Calculations with r2SCAN in GPAW were carried out for 11 crystals of two elements, and the resulting band gap and effective electron mass are tabulated below. The crystal structures had been relaxed with r2SCAN+D3(BJ) before these calculations were made.

```
crystal           band gap (eV)  electron mass (mₑ)
PbO (P4/nmm)              1.538               0.331
GaTe (C2/m)               1.312               0.237
AsI3 (R-3)                2.372               0.695
BaO (P4/nmm)              3.920               0.698
InTe (C2/m)               1.083               0.162
AlTe (C2/m)               1.793               0.448
SeO2 (Aea2)               1.581               1.278
BrF3 (Cmc2_1)             2.696               1.444
SO2 (Aea2)                2.848               2.413
HfCl4 (P2/c)              4.357               2.519
HfS2 (CdI2 type)          1.350               0.612
```

Of the crystals listed, HfCl4 has the largest band gap (4.357 eV), while InTe has the smallest band gap (1.083 eV). If the crystals are compared pairwise, the one with the larger effective electron mass mostly also has the larger band gap. An exception to this is found in SeO2 and AsI3. The effective electron mass of SeO2 is larger (1.278 mₑ against 0.695 mₑ), yet its band gap is smaller, at 1.581 eV compared with 2.372 eV. Averaged over the 3 crystals that contain tellurium, the band gap comes to 1.396 eV, against 2.583 eV for the crystals that do not. For AlTe 1.793 eV, GaTe 1.312 eV, InTe 1.083 eV, the band gap is seen to fall with each step down the group of the element that is varied. If AsI3 is compared with BaO, the values of effective electron mass, 0.695 mₑ and 0.698 mₑ, are seen to be close, while those of band gap, 2.372 eV and 3.920 eV, are not.